### Computed formation energy and density of states near the Fermi level, crystals that contain niobium

The table lists the formation energy and density of states near the Fermi level of 16 crystals that contain niobium, calculated with LDA in Quantum ESPRESSO.

| crystal | structure | formation energy (eV/atom) | DOS within 0.2 eV of the Fermi level (states/eV per atom) |
|---|---|---|---|
| NbSiC2 | P-4m2 | 0.25 | 0.645 |
| Ta5Nb | Cmmm | 0.00 | 1.310 |
| Nb2W | I4/mmm | -0.05 | 0.900 |
| NbMo3 | P4/mmm | -0.09 | 0.515 |
| NbMo2 | P-3m1 | -0.09 | 0.534 |
| Nb3AlRu2 | P4/mmm | -0.19 | 0.779 |
| TiNbC2 | P6_3mc | -0.23 | 0.476 |
| Nb3Ir | Pm-3n | -0.42 | 0.673 |
| NbNiRuSi2 | I-4m2 | -0.54 | 0.537 |
| Ta2NbC3 | P-3m1 | -0.67 | 0.297 |
| NbN | wurtzite | -1.10 | 0.295 |
| HfNb2WN4 | P2/m | -1.31 | 0.455 |
| Nb4VN5 | R-3m | -1.40 | 0.545 |
| HfTiNbN3 | P3m1 | -1.93 | 0.372 |
| Ti3NbN4 | R-3m | -2.00 | 0.422 |
| Sr2NbPbO6 | P4/mmm | -2.63 | 0.059 |

Ta5Nb has the highest density of states near the Fermi level in the table, 1.310 states/eV per atom, and Sr2NbPbO6 the lowest, 0.059 states/eV per atom. As a rule, the density of states near the Fermi level is higher for the crystals whose formation energy is higher. Compare TiNbC2 and Nb4VN5. The formation energy is -0.23 eV/atom for TiNbC2 and -1.40 eV/atom for Nb4VN5, and the density of states near the Fermi level is 0.476 states/eV per atom for TiNbC2 and 0.545 states/eV per atom for Nb4VN5. The crystal with the higher formation energy thus has the lower density of states near the Fermi level, against the tendency.